### Table of change in volume per atom, distance to the site's neighbours and substitution energy for point defects in crystals that contain copper

MACE was used to calculate change in volume per atom, distance to the site's neighbours and substitution energy at the MACE-MPA-0+D3(BJ) level for 14 point defects in crystals that contain copper, and the table reports the values obtained.

| crystal | crystal structure | defect | change in volume (%) | mean distance to neighbours (Å) | substitution energy (eV) |
|---|---|---|---|---|---|
| CuBS2 | I-42d | I-doped, cell of 32 atoms | 3.565 | 2.3956 | 2.209 |
| CdCuAgSiS4 | I-4 | Sb-doped, cell of 32 atoms | 1.139 | 2.6882 | 1.849 |
| TaCuS3 | Pnma | W-doped, cell of 40 atoms | -1.143 | 2.5235 | 1.842 |
| AlCuO2 | R-3m | Mg-doped, +0.8% biaxial strain in the (0001) plane, cell of 28 atoms | -0.232 | 2.0336 | 1.780 |
| CuSbS2 | Pnma | Si-doped, cell of 32 atoms | 0.165 | 2.3972 | 1.774 |
| Cu2ZnSnS4 | I-42m | Sb-doped, cell of 32 atoms | 0.791 | 2.5377 | 1.207 |
| CdCu2GeSe4 | I-42m | As-doped, cell of 32 atoms | -0.270 | 2.4128 | 0.965 |
| LiCuAg6O4 | I222 | Cl-doped, cell of 24 atoms | 5.130 | 2.5535 | 0.957 |
| CuP2 | P2_1/c | Ag-doped, cell of 24 atoms | 1.892 | 2.5122 | 0.494 |
| CdCuAgSiTe4 | I-4 | Ga-doped, cell of 40 atoms | -0.952 | 2.7291 | 0.403 |
| Li5CuCl6 | P3m1 | Na-doped, cell of 36 atoms | 1.929 | 2.6290 | 0.295 |
| GaCuSe2 | I-42d | Zn-doped, cell of 32 atoms | 0.034 | 2.4399 | 0.173 |
| Cu2AgPS4 | I-42m | Cd-doped, cell of 32 atoms | 2.405 | 2.5072 | 0.110 |
| Cu2ZnSnSe4 | I-42m | Mn-doped, cell of 32 atoms | 1.140 | 2.4949 | -0.297 |

Substitution energy ranges from -0.297 eV for Mn-doped Cu2ZnSnSe4 to 2.209 eV for I-doped CuBS2. The values of distance to the site's neighbours and substitution energy in the table are not related in a clear way. A close match in distance to the site's neighbours between W-doped TaCuS3 and Ag-doped CuP2 (2.5235 Å, 2.5122 Å) is accompanied by a clear difference in substitution energy (1.842 eV, 0.494 eV). Splitting the table into the 6 crystals that contain sulfur and the remainder gives mean substitution energies of 1.498 eV and 0.596 eV, respectively.

All defects are treated as neutral, with energies given for exchange of atoms with the pure elements.